For 11 crystals of space group Pm I computed the band gaps using HSE06 as implemented in VASP. The values are collected below. The geometries come from an earlier relaxation with r2SCAN+rVV10. The mean atomic mass is not a result of the calculations. It follows directly from the formula.

| crystal | band gap (eV) | mean atomic mass (u) |
|---|---|---|
| CdSnTeSe | 0.000 | 109 |
| SnPbTeSe | 0.210 | 133 |
| Ge2Sb4Te7Se | 0.376 | 115 |
| GeBiSbTe4 | 0.476 | 131 |
| Sn8Te3Se4S | 0.923 | 105 |
| Ge8Te3Se4S | 1.079 | 82 |
| Al4Si4Te3S | 1.514 | 53 |
| Al4Si4TeS3 | 1.818 | 37 |
| Mg2ZnSn3O6 | 1.851 | 47 |
| Mg2ZnGe3O6 | 2.015 | 36 |
| WMoO6 | 2.746 | 47 |

I see the band gap and the mean atomic mass moving in opposite directions in most cases: a crystal with a larger band gap usually has a lower mean atomic mass. Compare GeBiSbTe4 with CdSnTeSe: the first has the larger band gap (0.476 eV against 0.000 eV) and still the higher mean atomic mass (131 u against 109 u).

Of all entries, WMoO6 comes out with the largest band gap (2.746 eV), while CdSnTeSe has the smallest (0.000 eV). For the 8 entries that contain tellurium, the mean band gap comes to 0.799 eV, compared with 2.204 eV for all others.